The table lists the effective hole mass, density and effective electron mass of 9 crystals that contain tin, calculated with AM05 in SIESTA 5.4.2.

\begin{tabular}{lrrr}
\hline
crystal & hole mass (mₑ) & density (g/cm³) & electron mass (mₑ) \\
\hline
Si2SnO6 (C2) & 2.77 & 3.602 & 0.7 \\
Cd2GeSnO6 (R3) & 2.10 & 7.293 & 0.1 \\
HfSnO4 (Cmmm) & 1.75 & 7.964 & 0.3 \\
Ti2GeSnO8 (Pmmm) & 1.67 & 5.320 & 0.4 \\
Si4GeSn (C222\_1) & 0.15 & 3.666 & 0.3 \\
ZnCdSn2O6 (R3) & 2.43 & 6.879 & 0.2 \\
GeSnO4 (P-42\_1m) & 1.49 & 6.352 & 0.1 \\
Ti4GeSnO12 (C222) & 2.65 & 2.687 & 2.7 \\
SnSiO4 (C222\_1) & 3.46 & 3.791 & 0.6 \\
\hline
\end{tabular}

At the top of the density scale stands HfSnO4 with 7.964 g/cm³, at the bottom Ti4GeSnO12 with 2.687 g/cm³. The effective electron mass broadly decreases as the density increases across the table. HfSnO4 is an exception: its density is higher than that of GeSnO4 (7.964 g/cm³ against 6.352 g/cm³), yet its effective electron mass is larger (0.3 mₑ against 0.1 mₑ). Crystals that contain silicon, 3 in number, average 3.686 g/cm³ in density, while the remainder average 6.083 g/cm³.